### Computed surface energy, density of states near the Fermi level and mean nearest-neighbour distance of films with (100) faces

This file holds surface energy, density of states near the Fermi level and mean nearest-neighbour distance for 7 films with (100) faces. The values come from optB88-vdW calculations run in SIESTA 5.4.2.

| crystal | crystal structure | film | surface energy (J/m²) | DOS within 0.2 eV of the Fermi level (states/eV per atom) | mean nearest-neighbour distance (Å) |
|---|---|---|---|---|---|
| SnSb(100) | I-4m2 | 15.1 Å | 0.5 | 0.5 | 3.1178 |
| CdAg2(100) | Immm | 9.1 Å | 1.1 | 0.4 | 2.9063 |
| IrTe2(100) | C2/m | 10.1 Å | 0.8 | 0.6 | 2.6462 |
| TiMoSi2(100) | P2_1/m | 9.7 Å | 1.7 | 0.8 | 2.5268 |
| TiVNiGe(100) | Pmn2_1 | 4.2 Å | 1.8 | 1.2 | 2.3917 |
| Ni2SiGe(100) | Pmn2_1 | 10.2 Å | 1.8 | 0.4 | 2.3109 |
| NiSi(100) | Pnma | 10.3 Å | 2.3 | 0.4 | 2.3017 |

The highest surface energy belongs to NiSi(100) (2.3 J/m²). The lowest surface energy belongs to SnSb(100) (0.5 J/m²). In most cases, the surface energy is lower where the mean nearest-neighbour distance is larger. This is a tendency, not a rule.

CdAg2(100) is an exception. Its mean nearest-neighbour distance is larger than that of IrTe2(100) (2.9063 Å against 2.6462 Å). Yet its surface energy is higher: 1.1 J/m² against 0.8 J/m². Mean surface energy: 2.0 J/m² for the 3 crystals that contain nickel, 1.0 J/m² for the others.